# Calculated density and volume per atom for crystals that contain rubidium

For 10 crystals that contain rubidium we calculated the density and volume per atom with PBE in VASP, and the results are gathered in the table below. Unlike the other columns, the mean atomic mass comes straight from the formula rather than from the calculations.

```
crystal    structure  mean atomic mass (u)  density (g/cm³)  volume per atom (Å³)
RbGeN           C2/m                  57.4              3.3                 28.91
Rb3NaO2           P1                  51.9              2.9                 29.24
RbZn2         P4/nmm                  72.1              3.8                 31.27
RbAgBr2         R-3m                  88.3              4.5                 32.34
Rb2Ir    cubic Laves                 121.1              6.2                 32.57
RbAl2         I4/mcm                  46.5              2.2                 34.84
RbHg6          Fm-3m                 184.1              8.6                 35.69
RbCl       rock salt                  60.5              2.7                 37.60
Rb2P2Te         Pmmm                  72.1              2.7                 43.89
RbCu       rock salt                  74.5              2.7                 46.16
```

The density ranges from 2.2 g/cm³ for RbAl2 up to 8.6 g/cm³ for RbHg6. As a rule of thumb for this table, a higher mean atomic mass goes along with a higher density, though not in every case. One exception to this is RbCu, which has a higher mean atomic mass than RbGeN (74.5 u against 57.4 u), yet its density of 2.7 g/cm³ is lower than the 3.3 g/cm³ of RbGeN. Because density is the mean atomic mass over the volume per atom, the roomier packing of RbCu (46.16 Å³ per atom, against 28.91 Å³ for RbGeN) accounts for its lower density, even though its atoms are heavier.